### Crystals of space group P-4m2 that contain carbon: lattice parameter a, Poisson's ratio, elastic constant C33 and density

The table below gives the lattice parameter a, Poisson's ratio, elastic constant C33 and density of 10 crystals of space group P-4m2 that contain carbon, calculated with PBEsol in Quantum ESPRESSO.

| crystal | a (Å) | Poisson's ratio | C33 (GPa) | density (g/cm³) |
|---|---|---|---|---|
| Al2TeC | 3.624 | 0.306 | 143.9 | 4.315 |
| Ge3C | 3.590 | 0.238 | 182.8 | 5.672 |
| HfSnC2 | 3.566 | 0.348 | 203.8 | 8.382 |
| SiGe2C | 3.557 | 0.226 | 204.7 | 4.729 |
| Al2CS | 3.441 | 0.262 | 188.3 | 2.682 |
| Al2CO | 3.293 | 0.252 | 159.1 | 3.066 |
| HfSiC2 | 3.286 | 0.401 | 278.8 | 7.396 |
| NbSiC2 | 3.192 | 0.395 | 318.8 | 4.929 |
| GeSiC2 | 3.155 | 0.178 | 351.3 | 4.674 |
| TiSi3C4 | 3.126 | 0.301 | 344.0 | 3.409 |

Crystals with a larger lattice parameter a tend to have a lower elastic constant C33. One departure from the tendency involves HfSnC2 and Al2CO. Although HfSnC2 has the larger lattice parameter a of the two, at 3.566 Å against 3.293 Å, its elastic constant C33 of 203.8 GPa is higher than the 159.1 GPa of Al2CO.